This table holds calculated band gaps for 12 crystals that contain caesium. The calculations used HSE06+D3(BJ) and were run in VASP 6.6.1. Structures were taken from an earlier relaxation with PBE. Mean atomic masses are given from the formula and are not calculation results.

| crystal | structure | mean atomic mass (u) | band gap (eV) |
|---|---|---|---|
| CsLiCl2 | P4/nmm | 52.69 | 6.3 |
| CsLiBrCl | P4/nmm | 63.80 | 5.3 |
| CsLiBr2 | P4/nmm | 74.91 | 5.3 |
| Cs2Rb2Se3S3 | Cm | 76.98 | 2.0 |
| CsCl | rock salt | 84.18 | 6.1 |
| Cs2BrCl | P4/mmm | 95.29 | 5.6 |
| Cs2InAgBr6 | Fm-3m | 96.79 | 1.3 |
| Cs5RbBr6 | P2/m | 102.45 | 5.3 |
| CsAu3O2 | P-3m1 | 125.97 | 3.0 |
| Cs3Sb | Fm-3m | 130.12 | 1.2 |
| Cs4SnPb3I12 | I4/m | 139.74 | 1.9 |
| Cs6BiSb | P4/mmm | 141.03 | 0.9 |

The band gap ranges from 0.9 eV for Cs6BiSb to 6.3 eV for CsLiCl2. The mean atomic mass and the band gap tend to move in opposite directions in this table.

CsCl and CsLiBrCl go against this tendency. CsCl has the higher mean atomic mass of the two (84.18 u against 63.80 u). Yet its band gap is larger: 6.1 eV against 5.3 eV. With 95.29 u and 96.79 u, the mean atomic masses of Cs2BrCl and Cs2InAgBr6 nearly match. Their band gaps, 5.6 eV and 1.3 eV, do not. The mean band gap is 5.8 eV for crystals that contain chlorine, of which there are 4. For the rest it is 2.6 eV. Calculations of this kind do not show whether all of these crystals can be made. Some exist only on paper.